Computed minimum direct gaps for crystals that contain selenium

Below are minimum direct gaps of 10 crystals that contain selenium, calculated with G0W0@PBE using VASP. Relaxation was done separately, with PBE+D3(BJ). Mean atomic masses are from the formulas, not from the runs.

```
crystal    structure  mean atomic mass (u)  minimum direct gap (eV)
MoTeSe         P-6m2                100.84                     1.01
InSe        P6_3/mmc                 96.90                     0.93
Sb3AsSe3         R3m                 96.73                     1.74
GaInSe2          R3m                 85.62                     1.11
Sc2Te2Se         R3m                 84.82                     2.26
ZrPtSe2S2         Pm                 84.73                     1.26
MoSe2            R3m                 84.63                     2.00
SnSeS           C2/m                 76.58                     1.56
SiSe2      CdI2 type                 62.01                     1.82
Al4Se3S         P3m1                 47.11                     3.33
```

The largest minimum direct gap belongs to Al4Se3S (3.33 eV) and the smallest to InSe (0.93 eV). Where the minimum direct gap is larger, the mean atomic mass is mostly lower. One exception is Sc2Te2Se. Its minimum direct gap is larger than that of SnSeS (2.26 eV vs 1.56 eV), but its mean atomic mass is higher (84.82 u vs 76.58 u). A further case is Sb3AsSe3, whose minimum direct gap of 1.74 eV is larger than the 1.26 eV of ZrPtSe2S2, even though its mean atomic mass of 96.73 u is higher than the 84.73 u of ZrPtSe2S2.